**The maximum shift of a host atom and gap between filled and empty levels of point defects in crystals that contain carbon**

Using tblite at the GFN1-xTB level, we have calculated the maximum shift of a host atom and gap between filled and empty levels of 6 point defects in crystals that contain carbon, and the table below sets them side by side.

| crystal | crystal structure | defect | max. shift of a host atom (Å) | gap between filled and empty levels (eV) |
|---|---|---|---|---|
| Si4SnC5 | I-4 | Sn-on-C antisite (next to 4 Si), cell of 40 atoms | 0.4 | 1.1 |
| Si5SnC6 | P3m1 | Sn interstitial, cell of 37 atoms | 1.5 | 0.5 |
| SiC | Amm2 | Si vacancy (next to 3 C), +3% biaxial strain in the (001) plane, cell of 31 atoms | 0.3 | 0.1 |
| Si7SnC8 | Cm | Si vacancy (site 3 of 7), cell of 31 atoms | 0.7 | 0.1 |
| GeC7 | P-43m | Li interstitial, cell of 65 atoms | 0.2 | 0.0 |
| C | R-3m | Li interstitial, cell of 37 atoms | 0.1 | 0.0 |

The 3 crystals that contain tin have a mean gap between filled and empty levels of 0.6 eV, while the remaining ones average 0.0 eV. We can see a general tendency here: where the gap between filled and empty levels is larger, the maximum shift of a host atom is mostly larger as well. The tendency does not hold for the Sn-on-C antisite in Si4SnC5 and the Sn interstitial in Si5SnC6. With a larger gap between filled and empty levels (1.1 eV against 0.5 eV), the Sn-on-C antisite in Si4SnC5 still has a smaller maximum shift of a host atom (0.4 Å against 1.5 Å).